### Calculated Fermi velocity, transverse speed of sound, formation energy and Drude plasma energy of crystals of four elements

This table gives calculated values of the Fermi velocity, transverse speed of sound, formation energy and Drude plasma energy for 6 crystals of four elements. The calculations were carried out with PBEsol in the unnamed code.

| crystal | structure | mean Fermi velocity (×10⁵ m/s) | transverse speed of sound (km/s) | formation energy (eV/atom) | Drude plasma energy (eV) |
|---|---|---|---|---|---|
| HfMoCN | P3m1 | 3.6 | 4.0 | −0.702 | 3.53 |
| VWSiC | Pmm2 | 2.8 | 3.3 | −0.124 | 3.47 |
| CoCuRhMo | I-4m2 | 3.0 | 3.0 | 0.063 | 4.58 |
| TiWSiC | Pmm2 | 2.4 | 3.0 | −0.205 | 3.63 |
| TaAlCoPt | P4mm | 3.5 | 2.8 | −0.641 | 4.50 |
| TiAlIrW | F-43m | 3.2 | 2.6 | −0.347 | 4.92 |

Of all the entries, TiAlIrW shows the lowest transverse speed of sound and HfMoCN the highest, with values of 2.6 km/s and 4.0 km/s respectively. As a rule, though not without exceptions, the crystals whose transverse speed of sound is higher are those whose Drude plasma energy is lower.

The comparison of HfMoCN with VWSiC runs against this pattern. Although HfMoCN has a higher transverse speed of sound (4.0 km/s versus 3.3 km/s), its Drude plasma energy of 3.53 eV is higher than that of VWSiC (3.47 eV). Averaged over the 3 crystals that contain carbon, the transverse speed of sound is 3.4 km/s. For the remaining crystals the mean is 2.8 km/s.

These calculations say nothing about whether every crystal listed can actually be made, and some exist only on paper.